Calculated values of minimum optical phonon frequency, density and volume per atom across crystals of space group I4/mmm

Each row of the table corresponds to one of 10 crystals of space group I4/mmm and gives its minimum optical phonon frequency, density and volume per atom. The values were calculated with r2SCAN using the unnamed code.

| crystal | min. optical phonon at Γ (cm⁻¹) | density (g/cm³) | volume per atom (Å³) |
|---|---|---|---|
| Fe2PdPt5 | 46 | 16.91 | 14.650 |
| Al3W2 | 112 | 9.72 | 15.320 |
| ThTc2Si2 | 77 | 9.04 | 17.790 |
| LaPd2As2 | 35 | 8.51 | 19.573 |
| Sb2SeO2 | -110 | 6.94 | 16.957 |
| Sc3InN4 | 176 | 5.42 | 11.706 |
| Sr2TiO4 | 117 | 5.01 | 13.593 |
| YSc4N5 | 112 | 4.65 | 12.109 |
| YAl4N5 | -185 | 4.46 | 9.929 |
| TiH2 | 1086 | 3.89 | 7.099 |

Looking at the density and the volume per atom side by side, the two tend to increase together: a higher density mostly comes with a larger volume per atom. One departure from this trend is Fe2PdPt5: its density of 16.91 g/cm³ is higher than that of LaPd2As2 (8.51 g/cm³), yet its volume per atom, 14.650 Å³, is smaller than the 19.573 Å³ of LaPd2As2.

The relation used for density is a simple one: the mean atomic mass, in u, is divided by the volume per atom, in Å³, and the result is multiplied by 1.6605 to give g/cm³. The volume per atom ranges from 7.099 Å³ for TiH2 up to 19.573 Å³ for LaPd2As2. In the phonon tables, a negative frequency stands for an imaginary one, and its presence means that the structure is not stable in the form given.